Volume per atom and density of crystals of space group P3_121

For 8 crystals of space group P3_121 I calculated the volume per atom and density with PBE, using VASP 6.6.1, and collected the results below. The mean atomic mass is simply taken from each formula and isn't part of the calculated results.

```
crystal	volume per atom (Å³)	mean atomic mass (u)	density (g/cm³)
BAs	13.9	42.87	5.1
Re	15.2	186.21	20.4
PtSiGe3	18.8	88.21	7.8
Hf	22.3	178.49	13.3
Cd	26.8	112.41	7.0
Zn2S	26.9	54.27	3.3
In2P	33.5	86.87	4.3
Sr	54.6	87.62	2.7
```

There is a rough inverse trend. A higher density usually comes with a smaller volume per atom. Hf and BAs go against this. Hf has the higher density of the two (13.3 g/cm³ against 5.1 g/cm³), yet its volume per atom is larger: 22.3 Å³ against 13.9 Å³. The atoms of Hf are heavier on average than those of BAs (178.49 u against 42.87 u). That alone makes Hf the denser crystal, even though its volume per atom is larger, because density is mean atomic mass over volume per atom. Sr has the largest volume per atom in the table at 54.6 Å³, and BAs the smallest at 13.9 Å³.